Net spin moment per atom and density in crystals of four elements

This table covers 13 crystals of four elements. Its columns give the net spin moment per atom and density. The numbers come from PBEsol calculations run in Quantum ESPRESSO.

```
crystal	net moment per atom (μB)	density (g/cm³)
KTiPCl (R3m)	0.25	2.93
MnCrN2F2 (Cmmm)	0.83	4.32
Ca2ScRuO6 (C2/m)	0.29	4.54
Rb2MnAgF6 (Fm-3m)	0.40	4.72
Ca2LaRuO6 (C2/m)	0.30	5.05
Ta2NbVS8 (Pmmm)	0.07	5.53
ZrTiNb2O8 (Pm)	0.10	5.92
TiNi4SnO8 (F-43m)	0.57	5.97
Sr2ZrRuO6 (P4/mmm)	0.08	5.98
TaNbCr2O8 (Imm2)	0.50	6.53
La2TiNiO6 (Fm-3m)	0.20	6.86
HfTiNi2O6 (R3)	0.40	7.02
MnAlFeAs (P2_1)	0.77	7.04
```

Let us start with the net spin moment per atom. MnCrN2F2 has the largest net spin moment per atom in the table, at 0.83 μB. Ta2NbVS8 has the smallest, at 0.07 μB. The density does not rise or fall in any clear way with the net spin moment per atom. For these crystals, the two seem unrelated. Take the 3 crystals that contain manganese. Their net spin moment per atom averages 0.67 μB. The other crystals average 0.28 μB.